The table lists volume per atom and maximum atomic spin moment for 12 crystals that contain cobalt, calculated with PBEsol in the unnamed code.

```
crystal                volume per atom (Å³)  max. spin moment of an atom (μB)
SmCoSbF (P4/nmm)                       17.9                              5.48
FeCo4Pt3 (I4/mmm)                      12.5                              2.91
Mn2FeCo2Ni7 (Pm)                       10.6                              2.82
FeCoRuSi (F-43m)                       11.6                              2.81
CoSnO3 (R-3)                           11.2                              2.54
Fe3Co10Pd (P3m1)                       10.9                              2.28
CoNiPd2 (Pmm2)                         12.7                              1.97
Co2AgAu (P-6m2)                        14.0                              1.86
Co3Ni3Pt2 (C2/m)                       11.8                              1.73
CoNi3Cu4 (R3m)                         10.8                              1.59
Sr2CoCu2S2O2 (I4/mmm)                  14.9                              1.56
TiTaAl3Co6Ni (Pmm2)                    12.0                              1.41
```

With 17.9 Å³, SmCoSbF tops the table in volume per atom. At the bottom is Mn2FeCo2Ni7, with 10.6 Å³. No clear link between the volume per atom and the maximum atomic spin moment appears here.